We calculate minimum direct gaps for 11 crystals that contain selenium with PBE, running ABINIT, and list the results below. Before these calculations, another method, PBE+D3(BJ), relaxes the crystal structures. The mean atomic mass is not a calculated result. It follows directly from the formula.

| crystal | structure | mean atomic mass (u) | minimum direct gap (eV) |
|---|---|---|---|
| Mo2Se3S | P3m1 | 76.8 | 1.19 |
| MoSeS | R3m | 69.0 | 1.65 |
| W4SeS7 | P3m1 | 86.6 | 1.36 |
| GaSe | P-6m2 | 74.3 | 0.79 |
| WSeS | R3m | 98.3 | 1.79 |
| GaSe | P6_3mc | 74.3 | 0.80 |
| Mo4Se3S5 | Pm | 65.1 | 1.20 |
| WMo3Se2S6 | P3m1 | 68.5 | 0.82 |
| MoSeS | P-3m1 | 69.0 | 1.59 |
| WMoTe2Se2 | P3m1 | 115.5 | 1.20 |
| WMoSe2S2 | P-3m1 | 83.6 | 1.39 |

The minimum direct gap and the mean atomic mass vary here without any clear connection. Among these crystals, WSeS shows the largest minimum direct gap (1.79 eV), while GaSe (P-6m2) shows the smallest (0.79 eV). We split the table: 8 crystals contain sulfur and average 1.37 eV for the minimum direct gap, the remaining ones 0.93 eV. A close match in minimum direct gap (1.19 eV for Mo2Se3S, 1.20 eV for WMoTe2Se2) goes with a clear difference in mean atomic mass (76.8 u against 115.5 u).